# Summary of density, minimum direct gap and volume per atom for crystals that contain carbon

Calculations with optB88-vdW in VASP 6.6.1 gave the density, minimum direct gap and volume per atom listed here for 9 crystals that contain carbon. The mean atomic mass needed no calculation beyond the formula.

```json
[
  {"crystal": "CO2", "structure": "Pa-3", "density (g/cm³)": 1.788, "mean atomic mass (u)": 15, "minimum direct gap (eV)": 6.748, "volume per atom (Å³)": 13.624},
  {"crystal": "CO2", "structure": "Pbcn", "density (g/cm³)": 1.763, "mean atomic mass (u)": 15, "minimum direct gap (eV)": 6.490, "volume per atom (Å³)": 13.815},
  {"crystal": "SiC", "structure": "P6_3mc", "density (g/cm³)": 3.171, "mean atomic mass (u)": 20, "minimum direct gap (eV)": 3.488, "volume per atom (Å³)": 10.500},
  {"crystal": "SiC5", "structure": "P3m1", "density (g/cm³)": 3.328, "mean atomic mass (u)": 15, "minimum direct gap (eV)": 3.398, "volume per atom (Å³)": 7.330},
  {"crystal": "GeC", "structure": "P3m1", "density (g/cm³)": 5.631, "mean atomic mass (u)": 42, "minimum direct gap (eV)": 2.842, "volume per atom (Å³)": 12.479},
  {"crystal": "Se2C", "structure": "Pbcn", "density (g/cm³)": 3.217, "mean atomic mass (u)": 57, "minimum direct gap (eV)": 1.957, "volume per atom (Å³)": 29.240},
  {"crystal": "Se2C", "structure": "Cmce", "density (g/cm³)": 3.308, "mean atomic mass (u)": 57, "minimum direct gap (eV)": 1.917, "volume per atom (Å³)": 28.439},
  {"crystal": "Ga4SeC2S", "structure": "I-4", "density (g/cm³)": 5.104, "mean atomic mass (u)": 52, "minimum direct gap (eV)": 1.474, "volume per atom (Å³)": 16.833},
  {"crystal": "In4SeC2S", "structure": "I-4", "density (g/cm³)": 5.631, "mean atomic mass (u)": 74, "minimum direct gap (eV)": 0.299, "volume per atom (Å³)": 21.906}
]
```

- At the top of the range in volume per atom stood Se2C (Pbcn) with 29.240 Å³, and at the bottom SiC5 with 7.330 Å³.
- A higher mean atomic mass tended to go with a larger volume per atom.
- One exception was SiC: its mean atomic mass was higher than that of CO2 (Pa-3) (20 u against 15 u), yet its volume per atom was smaller (10.500 Å³ against 13.624 Å³).